### Volume per atom and basal-plane lattice thermal conductivity at 300 K for a set of crystals that contain gallium

Below are the volume per atom and basal-plane lattice thermal conductivity at 300 K of 15 crystals that contain gallium. The values come from r2SCAN calculations done in the unnamed code, not from measurement.

```
crystal,structure,volume per atom (Å³),basal-plane lattice thermal conductivity at 300 K (W/(m K))
Sc4GaN5,R-3m,10.970,12
Al3GaInAs5,R3m,23.922,31
Ga3Fe,P4_2/mnm,15.528,6
GaIn2As2P,I-4m2,25.609,26
AlGa2InP4,P3m1,21.648,47
Ga3In5Sb8,I-4m2,32.832,11
Ga3In2Sb5,I-4m2,31.319,15
Al3GaInN5,R3m,11.593,109
AlGaBiAs,P3m1,27.271,11
Ga4B2Sb3As3,P3m1,22.687,4
Al3Ga2As5,I-4m2,22.839,45
Mg2GaIn3O8,R-3m,12.180,17
Ga2O3,P6_3/mmc,10.189,6
GaIn3N4,P6_3mc,14.431,56
AlGa4Sb5,I-4m2,28.968,35
```

For these crystals, knowing the basal-plane lattice thermal conductivity at 300 K tells you little about the volume per atom. At the top of the range in basal-plane lattice thermal conductivity at 300 K sits Al3GaInN5 with 109 W/(m K), and at the bottom Ga4B2Sb3As3 with 4 W/(m K). For the 3 entries that contain nitrogen, the basal-plane lattice thermal conductivity at 300 K averages 59 W/(m K). The remaining entries average 21 W/(m K).